**Calculated distance to the site's neighbours, change in volume per atom, substitution energy and density of states near the Fermi level for bismuth-doped crystals**

Each row of the table is one of 10 bismuth-doped crystals. The columns hold distance to the site's neighbours, change in volume per atom, substitution energy and density of states near the Fermi level, and these were computed in VASP 6.6.1 with r2SCAN+D3(BJ).

```
crystal     crystal structure                      defect  mean distance to neighbours (Å)  change in volume (%)  substitution energy (eV)  DOS within 0.4 eV of the Fermi level (states/eV per atom)
TiPtTe2Se2              P-3m1  Bi-doped, cell of 24 atoms                             2.94                 6.116                     2.168                                                       0.55
TaMoSe2S2               P-6m2  Bi-doped, cell of 24 atoms                             2.68                 4.476                     4.894                                                       0.23
TaWS4                   P-6m2  Bi-doped, cell of 24 atoms                             2.66                 4.205                     5.585                                                       0.20
Ti2SnS6                 P-31m  Bi-doped, cell of 27 atoms                             2.66                 3.834                     4.345                                                       0.18
TiMoSeS3                 P3m1  Bi-doped, cell of 24 atoms                             2.73                 3.702                     5.456                                                       0.26
HfTaTe4                 P-3m1  Bi-doped, cell of 24 atoms                             3.00                 2.949                     3.413                                                       0.44
TiSnTe2S2                P3m1  Bi-doped, cell of 24 atoms                             2.73                 1.179                     0.523                                                       0.35
GeSn2Se6                P-3m1  Bi-doped, cell of 36 atoms                             2.81                 0.949                     1.136                                                       0.17
TaWSeS3                  P3m1  Bi-doped, cell of 36 atoms                             2.92                 0.928                     2.523                                                       0.46
ZrTiSeS3                 P3m1  Bi-doped, cell of 24 atoms                             3.08                 0.535                     2.407                                                       0.40
```

Bi-doped TiPtTe2Se2 has the highest density of states near the Fermi level in the table, 0.55 states/eV per atom. At the other end, Bi-doped GeSn2Se6 has the lowest density of states near the Fermi level, 0.17 states/eV per atom. Sorting the rows by density of states near the Fermi level reveals a pattern. Crystals whose density of states near the Fermi level is higher tend to have a distance to the site's neighbours that is larger, though not in every case. The tendency does not hold everywhere. Take Bi-doped TaMoSe2S2 and Bi-doped GeSn2Se6. The density of states near the Fermi level of Bi-doped TaMoSe2S2 is 0.23 states/eV per atom and that of Bi-doped GeSn2Se6 is 0.17 states/eV per atom, so Bi-doped TaMoSe2S2 has the higher density of states near the Fermi level. Even so, the distance to the site's neighbours of Bi-doped TaMoSe2S2 is smaller than that of Bi-doped GeSn2Se6, 2.68 Å compared with 2.81 Å. The 3 crystals that contain tellurium have a mean density of states near the Fermi level of 0.45 states/eV per atom. For the rest, the mean is 0.27 states/eV per atom. All defects here carry no charge, and their energies refer to atoms exchanged with the pure elements.